So far I have finished 11 crystals of space group P2/m. The table shows their minimum optical phonon frequency, transverse speed of sound, maximum zone-centre phonon frequency without LO shift and bulk modulus, all calculated with SevenNet-l3i5 in SevenNet 0.13.0.

```
crystal    min. optical phonon at Γ (cm⁻¹)  transverse speed of sound (km/s)  max. phonon at Γ, no LO shift (cm⁻¹)  bulk modulus (GPa)
MnCoB8                              141.55                             5.005                                874.19                 204
FeRuS4                              134.23                             3.463                                432.52                 149
TiMo3                               126.60                             2.086                                219.28                 216
Fe2CoNi                             106.73                             2.965                                326.32                 223
FeCo2Ni                              86.89                             2.807                                281.08                 157
YAl2GaN4                             80.40                             4.313                                753.66                 214
AlGaSnO5                             66.30                             3.649                                755.53                 150
CoNi4Ru3                             50.33                             2.852                                296.87                 247
Mn3Co2Pt5                            38.29                             2.220                                274.88                 171
FeCo2Pt                             -31.15                             2.530                                253.58                 218
FeCo2Pd                             -69.98                             2.789                                269.60                 198
```

The transverse speed of sound ranges from 2.086 km/s for TiMo3 to 5.005 km/s for MnCoB8. On the whole, a higher maximum zone-centre phonon frequency without LO shift is mostly found in the crystals whose transverse speed of sound is higher. The trend fails for YAl2GaN4 and AlGaSnO5. YAl2GaN4 leads in transverse speed of sound, 4.313 km/s to 3.649 km/s, and yet its maximum zone-centre phonon frequency without LO shift of 753.66 cm⁻¹ is lower than the 755.53 cm⁻¹ of AlGaSnO5. For the series FeCo2Ni 2.807 km/s, FeCo2Pd 2.789 km/s, FeCo2Pt 2.530 km/s, in which a single element moves down its group, each step gives a smaller value of transverse speed of sound. A note on the phonon table: I give imaginary frequencies as negative values. Wherever one appears, the structure is not stable in the form shown.